Table of band gaps for crystals that contain gallium

This table covers 7 crystals that contain gallium. Listed are band gaps, calculated at the LDA level with Quantum ESPRESSO. Geometries come from an earlier relaxation with PBEsol. Unlike the other columns, mean atomic mass follows from the formula alone.

| crystal | structure | mean atomic mass (u) | band gap (eV) |
|---|---|---|---|
| Li2AlGaO4 | C2/m | 22 | 4.8 |
| GaPO4 | P3_121 | 27 | 4.5 |
| AlGa3P2N2 | Cm | 41 | 0.0 |
| K2GaInCl6 | Fm-3m | 48 | 0.8 |
| GaIn3N4 | P-43m | 59 | 0.0 |
| Ga6SbAsP4 | Pm | 62 | 0.3 |
| GaIn4As4P | Imm2 | 86 | 0.0 |

Crystals with a higher mean atomic mass mostly have a smaller band gap. Compare Ga6SbAsP4 and AlGa3P2N2: Ga6SbAsP4 has the higher mean atomic mass (62 u, 41 u), yet its band gap of 0.3 eV is larger than that of AlGa3P2N2, 0.0 eV.